**Crystals of three elements: formation energy and mean nearest-neighbour distance**

This table summarizes formation energy and mean nearest-neighbour distance of 16 crystals of three elements, as computed at the optB88-vdW level with SIESTA 5.4.2.

| crystal | structure | formation energy (eV/atom) | mean nearest-neighbour distance (Å) |
|---|---|---|---|
| LuCdSn | half-Heusler | -0.11 | 2.98 |
| Sn3Te2Se4 | P3m1 | -0.26 | 2.86 |
| LiMgSb | P4/nmm | -0.55 | 2.85 |
| SiGe2Sn | P-4m2 | 0.07 | 2.54 |
| TiSeS | P2/m | -1.48 | 2.48 |
| TaMoS4 | R3m | -1.30 | 2.46 |
| Al5As3P2 | R3m | -0.68 | 2.43 |
| Ni3RuSi8 | Pm-3m | -0.27 | 2.39 |
| HfGeN2 | P4/mmm | -0.86 | 2.30 |
| Sc2InN3 | P-3m1 | -1.58 | 2.27 |
| Al2InN3 | P-3m1 | -0.94 | 2.13 |
| LaAlO3 | I4/mcm | -3.67 | 2.05 |
| CdTiO3 | R-3 | -2.64 | 1.96 |
| Re2MoO9 | P-3m1 | -2.00 | 1.88 |
| ScAsO4 | I4_1/amd | -2.45 | 1.80 |
| ZrSiO4 | I4_1/amd | -3.39 | 1.73 |

The highest formation energy in the table belongs to SiGe2Sn (0.07 eV/atom), the lowest to LaAlO3 (-3.67 eV/atom). A higher formation energy mostly goes with a larger mean nearest-neighbour distance, though not in every case. Compared with TiSeS, Ni3RuSi8 has a higher formation energy (-0.27 eV/atom versus -1.48 eV/atom) and yet a smaller mean nearest-neighbour distance (2.39 Å versus 2.48 Å).